## Crystals of space group Pmmn and their calculated formation energy and minimum direct gap

In this experiment the formation energy and minimum direct gap of 7 crystals of space group Pmmn were computed with r2SCAN+rVV10, and the unnamed code was used for all runs. The table collects the results.

| crystal | formation energy (eV/atom) | minimum direct gap (eV) |
|---|---|---|
| CdCo2O4 | −1.36 | 1.220 |
| MgCo2O4 | −1.82 | 1.469 |
| CaCo2O4 | −2.00 | 1.767 |
| V2O5 | −2.49 | 2.367 |
| HfTiO4 | −3.50 | 2.701 |
| Nb2O5 | −2.90 | 3.420 |
| ZrHfO4 | −3.80 | 4.775 |

As a rule, where the formation energy is higher, the minimum direct gap is smaller. Compare Nb2O5 with HfTiO4: although Nb2O5 has the higher formation energy, −2.90 eV/atom as opposed to −3.50 eV/atom, its minimum direct gap (3.420 eV) is larger than that of HfTiO4 (2.701 eV). For the 3 crystals that contain cobalt, the formation energy averages −1.73 eV/atom. The others average −3.17 eV/atom. Of all crystals in the table, CdCo2O4 has the highest formation energy, at −1.36 eV/atom, and ZrHfO4 the lowest, at −3.80 eV/atom.